For 9 crystals of space group P4/mmm, maximum atomic spin moment and volume per atom were calculated with PBE in VASP, and the table gives the results.

| crystal | max. spin moment of an atom (μB) | volume per atom (Å³) |
|---|---|---|
| AgPtRu4 | 0.65 | 18.42 |
| Sc2Ga8Ni | 0.00 | 16.89 |
| Co15Au4Sb | 1.74 | 12.75 |
| Ba2TiMnO6 | 2.70 | 12.70 |
| Al5Co2Cu3 | 0.40 | 12.68 |
| Ca2FeSbO6 | 3.25 | 12.32 |
| Fe4CoNi2Pt | 2.79 | 12.26 |
| Mg2TiCrO6 | 1.82 | 10.81 |
| Mg6CdFeO8 | 3.54 | 10.38 |

The largest maximum atomic spin moment is that of Mg6CdFeO8, at 3.54 μB, and the smallest is that of Sc2Ga8Ni, at 0.00 μB. Where the maximum atomic spin moment is larger, the volume per atom is mostly smaller. The tendency fails for Co15Au4Sb and Al5Co2Cu3: maximum atomic spin moment 1.74 μB against 0.40 μB, volume per atom 12.75 Å³ against 12.68 Å³. The crystal with the larger maximum atomic spin moment, Co15Au4Sb, has the larger volume per atom. For the 3 crystals that contain iron, the maximum atomic spin moment averages 3.19 μB. The remaining crystals average 1.22 μB.